**Work function and mean nearest-neighbour distance of films with (100) faces**

The table lists the work function and mean nearest-neighbour distance of 11 films with (100) faces. All values were calculated with r2SCAN in the unnamed plane-wave code.

```
crystal         crystal structure                     film  work function (eV)  mean nearest-neighbour distance (Å)
Hf4Ti2Si3(100)                  –  10 Å, Ti at the surface                 3.0                                 2.66
Ta8W(100)                  I4/mmm                    4.9 Å                 3.7                                 2.71
TaMo(100)                    Cmmm                   11.3 Å                 3.8                                 2.68
TiGe2(100)                   Fddd                    3.7 Å                 4.2                                 2.52
Ti2NiSn(100)                 Ama2                    9.1 Å                 4.2                                 2.52
Hf2Ge3Pb(100)                   –   8 Å, Pb at the surface                 4.3                                 2.74
YIr2Si2(100)               I4/mmm                    6.0 Å                 4.5                                 2.49
NbAl5Ni2(100)              I4/mmm                    3.9 Å                 4.5                                 2.43
ZnGaCuIr(100)               I-4m2                    7.6 Å                 4.5                                 2.51
Ni2SiGe(100)                 P2_1                    4.6 Å                 4.7                                 2.33
GaNi2As(100)               Pmn2_1                   10.4 Å                 4.8                                 2.31
```

A larger work function tended to go with a smaller mean nearest-neighbour distance in this table. An example that did not follow was Hf2Ge3Pb(100) against Hf4Ti2Si3(100). The work function was 4.3 eV for Hf2Ge3Pb(100) and 3.0 eV for Hf4Ti2Si3(100), yet the mean nearest-neighbour distance of Hf2Ge3Pb(100) (2.74 Å) was larger than that of Hf4Ti2Si3(100) (2.66 Å). The mean nearest-neighbour distance was largest for Hf2Ge3Pb(100) and smallest for GaNi2As(100), with values of 2.74 Å and 2.31 Å.